## Band gap and effective electron mass of crystals that contain scandium, calculated values

Listed in this table are 8 crystals that contain scandium, together with their band gap and effective electron mass. All values were calculated with BLYP using SIESTA. These calculations start from structures that had been relaxed with PBE.

| crystal | structure | band gap (eV) | electron mass (mₑ) |
|---|---|---|---|
| ScBO3 | R-3c | 4.151 | 1.6 |
| Sc2AlGaO6 | R3 | 4.109 | 0.6 |
| ScAlGa2O6 | R3 | 3.374 | 0.4 |
| ScAlBi2O6 | R3 | 2.981 | 0.6 |
| ScAlIn2O6 | R3 | 2.465 | 0.3 |
| NaScSn2O6 | I-42m | 1.363 | 0.3 |
| ScIn2BN4 | Pm | 1.028 | 0.2 |
| ScGaIn3N5 | R3m | 0.449 | 0.1 |

As a rule, the effective electron mass and the band gap rise together in this table, although individual crystals may depart from this. An exception is found in ScAlBi2O6 and ScAlGa2O6. The effective electron mass of ScAlBi2O6 is larger (0.6 mₑ against 0.4 mₑ), but its band gap, at 2.981 eV, is smaller than that of ScAlGa2O6, at 3.374 eV. The largest band gap in the table belongs to ScBO3 (4.151 eV). The smallest is that of ScGaIn3N5 (0.449 eV).